Calculated substitution energy, change in volume per atom and distance to the site's neighbours for nitrogen-doped crystals

Calculations with SevenNet-0+D3(BJ) in SevenNet give the substitution energy, change in volume per atom and distance to the site's neighbours shown here. The set holds 19 nitrogen-doped crystals.

```
crystal      crystal structure                                                              defect  substitution energy (eV)  change in volume (%)  mean distance to neighbours (Å)
Ba3Sr3P4O16               C2/m                                           N-doped, cell of 26 atoms                      5.09                  1.20                             1.63
HfSn3O8                   C2/m                                           N-doped, cell of 24 atoms                      4.47                  1.13                             2.13
ScTa2AlO8                 Imm2                                           N-doped, cell of 36 atoms                      5.06                  0.67                             2.00
La5YO9                      Cm                                           N-doped, cell of 30 atoms                      5.02                  0.64                             2.38
TaNbO5                      Pm                                           N-doped, cell of 28 atoms                      4.89                  0.63                             1.99
BaTiO3                    Pmm2  N-doped, +0.8% biaxial strain in the (100) plane, cell of 40 atoms                      4.64                  0.56                             1.91
NaLiNb2O6                   R3                                           N-doped, cell of 40 atoms                      4.94                  0.54                             2.19
TiO2                  P4_2/mnm  N-doped, −1.2% biaxial strain in the (001) plane, cell of 24 atoms                      4.42                  0.53                             1.91
MgZnO2                      Cm                                           N-doped, cell of 32 atoms                      5.03                  0.47                             2.00
InGaZnO4                   R3m                                           N-doped, cell of 28 atoms                      4.26                  0.45                             2.12
Al2O3                     R-3c                                           N-doped, cell of 40 atoms                      5.36                  0.44                             1.91
LiNbO2                P6_3/mmc                                           N-doped, cell of 32 atoms                      2.85                  0.31                             2.11
PbO2                      Pbcn                                           N-doped, cell of 24 atoms                      4.18                  0.16                             2.26
Mg2Zn3O5                  C2/m                                           N-doped, cell of 30 atoms                      4.10                  0.13                             2.10
Mg6ZnCdO8               P4/mmm                                           N-doped, cell of 32 atoms                      4.46                 -0.03                             2.14
NaTi2BiO6                 C2/m                                           N-doped, cell of 30 atoms                      4.06                 -1.51                             1.95
BiSb3Te4S2                 R3m                                           N-doped, cell of 30 atoms                      2.56                 -1.99                             2.32
SnS2                 CdI2 type                                           N-doped, cell of 27 atoms                      2.44                 -2.51                             2.13
GaInTeSe                   R3m   N-doped, +1% biaxial strain in the (0001) plane, cell of 28 atoms                      1.99                 -2.76                             1.97
```

Crystals with a larger change in volume per atom mostly have a higher substitution energy as well. The trend is not strict. N-doped HfSn3O8 goes against this. Its change in volume per atom is larger than that of N-doped Al2O3, 1.13 % against 0.44 %. Yet its substitution energy is lower: 4.47 eV against 5.36 eV. A mean substitution energy of 4.55 eV holds for the 16 crystals that contain oxygen. The remaining crystals average 2.33 eV. Compare the two ends. N-doped Al2O3 shows the highest substitution energy, 5.36 eV. N-doped GaInTeSe shows the lowest substitution energy, 1.99 eV.

The defects are neutral. Their energies are for atoms exchanged with the pure elements.